Calculated shear modulus, maximum zone-centre phonon frequency without LO shift and elastic constant C44 for crystals that contain nickel

The following table collects the shear modulus, maximum zone-centre phonon frequency without LO shift and elastic constant C44 for 15 crystals that contain nickel. Every entry comes from a calculation with MACE-MPA-0 in MACE.

| crystal | structure | shear modulus (GPa) | max. phonon at Γ, no LO shift (cm⁻¹) | C44 (GPa) |
|---|---|---|---|---|
| Co2NiSi2 | P3m1 | 69.93 | 427 | 53.9 |
| NiPdRu2Si2 | P-6m2 | 39.34 | 384 | 76.9 |
| Al4Ni3Pt | R3 | 73.96 | 355 | 79.5 |
| CoNiOsSi6 | P3m1 | 31.30 | 352 | 39.3 |
| Ni3IrSi4 | R3 | 61.83 | 347 | 63.5 |
| AlFeNiRu | F-43m | 71.77 | 309 | 115.4 |
| Ni7Pd | Fm-3m | 91.97 | 286 | 129.1 |
| Ni7Au | Fm-3m | 84.37 | 278 | 120.6 |
| CoNi2Cu | R3m | 85.26 | 271 | 69.9 |
| Mg3Ni3As4 | P-43m | 21.37 | 264 | 23.4 |
| NiPd2PtGe2 | P-4m2 | 33.60 | 253 | 28.1 |
| Ni3Au | Cu3Au type | 75.77 | 225 | 106.3 |
| SrZrNi2Sb2 | R3m | 36.14 | 223 | 38.2 |
| NiCu2Pt | I4/mmm | 58.65 | 216 | 89.8 |
| Hf2VNi | P4/mmm | 49.02 | 194 | 44.6 |

Comparing maximum zone-centre phonon frequency without LO shift with elastic constant C44, we find no clear relation between the two in this table. A useful pair to look at is Ni3Au and SrZrNi2Sb2. With a maximum zone-centre phonon frequency without LO shift of 225 cm⁻¹ and 223 cm⁻¹ they are close, yet the elastic constant C44 is 106.3 GPa for Ni3Au and 38.2 GPa for SrZrNi2Sb2.

The highest maximum zone-centre phonon frequency without LO shift in the table belongs to Co2NiSi2 (427 cm⁻¹). The lowest belongs to Hf2VNi (194 cm⁻¹). The 4 crystals that contain silicon have a mean maximum zone-centre phonon frequency without LO shift of 378 cm⁻¹. For the others, the mean is 261 cm⁻¹.